# Crystals that contain chlorine: minimum direct gap, density and volume per atom

The values of minimum direct gap, density and volume per atom in this table are calculated, not measured. They come from revPBE+D3 runs in SIESTA 5.4.2 for 6 crystals that contain chlorine. Unlike the other columns, the mean atomic mass follows directly from the formula.

```
crystal,structure,mean atomic mass (u),minimum direct gap (eV),density (g/cm³),volume per atom (Å³)
Cd3Br2Cl2F2,Fmmm,67,2.22,3.75,29.832
Sr2IBrCl2,R3m,75,4.89,3.59,34.935
LaCl3,P6_3/m,61,3.82,3.84,26.503
CaCl2,fluorite,37,5.29,2.39,25.683
MgCl2,R-3m,32,5.61,2.34,22.517
Li2AuCl3,Cmcm,53,2.13,4.68,18.742
```

The density is highest for Li2AuCl3, with 4.68 g/cm³. It is lowest for MgCl2, with 2.34 g/cm³. A higher density usually goes with a smaller minimum direct gap here. This is a tendency, not a strict rule. LaCl3 has a higher density than Cd3Br2Cl2F2, at 3.84 g/cm³ against 3.75 g/cm³. Yet its minimum direct gap is larger, at 3.82 eV against 2.22 eV.